**Surface energy, density of states near the Fermi level, mean nearest-neighbour distance and work function across films that contain nitrogen**

The table below collects the surface energy, density of states near the Fermi level, mean nearest-neighbour distance and work function for 13 films that contain nitrogen, computed with PBE in VASP 6.6.1.

```
crystal          crystal structure    film  surface energy (J/m²)  DOS within 0.2 eV of the Fermi level (states/eV per atom)  mean nearest-neighbour distance (Å)  work function (eV)
ScN(001)                 rock salt  13.6 Å                   1.17                                                      0.015                                2.216                3.56
InN(110)                 rock salt   6.7 Å                   1.35                                                      0.203                                2.234                4.55
Hf3CN2(010)                   Immm   6.9 Å                   1.57                                                      0.252                                2.221                2.49
HfN(001)                 rock salt  20.4 Å                   1.44                                                      0.325                                2.230                2.23
Zr2HfCN2(001)                 Immm   4.9 Å                   2.45                                                      0.404                                2.235                2.59
TaN(10-10)               NiAs type   7.6 Å                   2.16                                                      0.492                                2.177                4.32
TaRuN(100)                  P4/nmm   7.6 Å                   2.49                                                      0.508                                2.126                4.31
Hf2TiCN2(10-10)              P-3m1   5.5 Å                   2.73                                                      0.560                                2.033                3.67
Ta2VCN2(010)                  Amm2  13.6 Å                   3.25                                                      0.589                                1.988                4.26
TaNbCN(100)                   Imm2   6.0 Å                   2.69                                                      0.624                                2.111                4.17
HfTiN2(11-20)                P-6m2   6.1 Å                   2.48                                                      0.644                                2.045                3.77
VN(10-10)                NiAs type   7.1 Å                   2.06                                                      0.674                                2.007                4.28
CrN(11-20)                 WC type   9.4 Å                   2.55                                                      0.932                                1.971                4.55
```

Nothing in the table has a density of states near the Fermi level above that of CrN(11-20), 0.932 states/eV per atom, or below that of ScN(001), 0.015 states/eV per atom. There's a trend here: go to a higher density of states near the Fermi level and the mean nearest-neighbour distance tends to be smaller. Take Zr2HfCN2(001) and ScN(001), though. The density of states near the Fermi level of Zr2HfCN2(001) is higher, 0.404 states/eV per atom to 0.015 states/eV per atom, but its mean nearest-neighbour distance, at 2.235 Å, is larger than the 2.216 Å of ScN(001).